Table of formation energy and band gap for crystals of space group Cmcm

Below are formation energy and band gap of 8 crystals of space group Cmcm. All values were calculated with r2SCAN+rVV10 using the unnamed plane-wave code.

| crystal | formation energy (eV/atom) | band gap (eV) |
|---|---|---|
| KY2CuS4 | -2.01 | 1.14 |
| RbY2CuS4 | -2.01 | 1.16 |
| CsY2CuS4 | -2.00 | 1.21 |
| NaY2CuS4 | -1.95 | 1.13 |
| Al3NiCuIr | -0.47 | 0.00 |
| Al3NiCuRu | -0.37 | 0.00 |
| Al3CoNiCu | -0.29 | 0.00 |
| Ge2Te | 0.00 | 0.00 |

A higher formation energy tends to go with a smaller band gap in this set. Compare CsY2CuS4 with KY2CuS4: formation energy -2.00 eV/atom and -2.01 eV/atom, band gap 1.21 eV and 1.14 eV. Here the higher formation energy comes with the larger band gap.